## Volume per atom, elastic constant C12 and formation energy calculated for crystals of space group P3m1 that contain oxygen

The following table gives volume per atom, elastic constant C12 and formation energy for 12 crystals of space group P3m1 that contain oxygen. The values were obtained with MACE-MPA-0+D3(BJ), as implemented in MACE 0.3.16.

```json
[
  {"crystal": "ScGaO3", "volume per atom (Å³)": 11.9, "C12 (GPa)": 104.85, "formation energy (eV/atom)": -2.81},
  {"crystal": "Mg3Zn4CdO8", "volume per atom (Å³)": 12.5, "C12 (GPa)": 107.30, "formation energy (eV/atom)": -1.99},
  {"crystal": "YGaO3", "volume per atom (Å³)": 12.6, "C12 (GPa)": 126.52, "formation energy (eV/atom)": -2.75},
  {"crystal": "Mg3Zn2CdO6", "volume per atom (Å³)": 12.6, "C12 (GPa)": 101.02, "formation energy (eV/atom)": -2.11},
  {"crystal": "Mg2ZnCdO4", "volume per atom (Å³)": 13.0, "C12 (GPa)": 90.83, "formation energy (eV/atom)": -2.08},
  {"crystal": "LuYO3", "volume per atom (Å³)": 13.0, "C12 (GPa)": 154.04, "formation energy (eV/atom)": -3.81},
  {"crystal": "MgZn4Cd3O8", "volume per atom (Å³)": 13.7, "C12 (GPa)": 92.45, "formation energy (eV/atom)": -1.54},
  {"crystal": "LaScO3", "volume per atom (Å³)": 13.9, "C12 (GPa)": 149.57, "formation energy (eV/atom)": -3.58},
  {"crystal": "MgZnCd2O4", "volume per atom (Å³)": 14.2, "C12 (GPa)": 78.36, "formation energy (eV/atom)": -1.63},
  {"crystal": "LaLuO3", "volume per atom (Å³)": 14.3, "C12 (GPa)": 159.65, "formation energy (eV/atom)": -3.71},
  {"crystal": "La5LuO9", "volume per atom (Å³)": 15.5, "C12 (GPa)": 135.96, "formation energy (eV/atom)": -3.68},
  {"crystal": "La5YO9", "volume per atom (Å³)": 15.7, "C12 (GPa)": 125.60, "formation energy (eV/atom)": -3.68}
]
```

In general, the elastic constant C12 is lower where the formation energy is higher. Mg3Zn4CdO8 and Mg3Zn2CdO6 run against this tendency. The formation energy is -1.99 eV/atom for Mg3Zn4CdO8 and -2.11 eV/atom for Mg3Zn2CdO6, but the elastic constant C12 of Mg3Zn4CdO8, 107.30 GPa, is higher than that of Mg3Zn2CdO6, 101.02 GPa. A similar formation energy does not imply a similar elastic constant C12: LaLuO3 and La5YO9 have -3.71 eV/atom and -3.68 eV/atom in the first, but 159.65 GPa and 125.60 GPa in the second.